For 20 crystals of three elements, the Poisson's ratio, elastic constant C44 and shear modulus were calculated with MACE-MPA-0 using MACE. The results are collected in the following table.

```
crystal   structure  Poisson's ratio  C44 (GPa)  shear modulus (GPa)
Ti2CuRh      P4/mmm            0.416       64.2                 25.4
MgCdO2        P-4m2            0.358       42.9                 30.3
ZrCoO3          R-3            0.337       56.6                 57.7
Ti2CuIr      P4/mmm            0.409       75.4                 29.8
Fe2PdPt      P4/mmm            0.310       99.7                 78.5
LuTaN2     P6_3/mmc            0.242      197.7                199.1
ErNi4Ag       F-43m            0.306       72.8                 64.5
Fe2HgS4      spinel            0.391       39.5                 21.4
Li4HgP2        R-3m            0.276        9.3                 18.8
FeAgAs       P4/nmm            0.380       17.4                 28.7
ZrHf5N6      P4/mmm            0.301      104.7                127.0
TiCo4Ge       P-6m2            0.386       22.4                 48.9
V3Al3N8         P-6            0.371       36.2                 38.2
GeSn3Pb4      P-43m            0.371        9.3                  8.1
AlGa2Sb3       P3m1            0.284       22.1                 25.6
CaLu2S4      spinel            0.387       23.5                 14.7
YTaW4         F-43m            0.355       79.6                 71.5
AlGaO3          R32            0.277      105.0                116.8
FeCoNi         P3m1            0.322       60.5                 65.6
Ce2AsP         R-3m            0.214       63.6                 46.0
```

The shear modulus and the elastic constant C44 show a broad tendency to go together. Crystals with a higher shear modulus mostly also have a higher elastic constant C44. The trend does not hold for all pairs. The shear modulus of TiCo4Ge is higher than that of Ti2CuRh (48.9 GPa against 25.4 GPa), but its elastic constant C44 is lower (22.4 GPa against 64.2 GPa). Another case of this kind concerns ZrCoO3 and Ti2CuIr. The shear modulus of ZrCoO3, at 57.7 GPa, is higher than the 29.8 GPa found for Ti2CuIr. Nevertheless, its elastic constant C44 is lower, with 56.6 GPa compared with 75.4 GPa. For the rest of the table the mean elastic constant C44 is 50.8 GPa, whereas for the 3 crystals that contain nitrogen it is 112.9 GPa.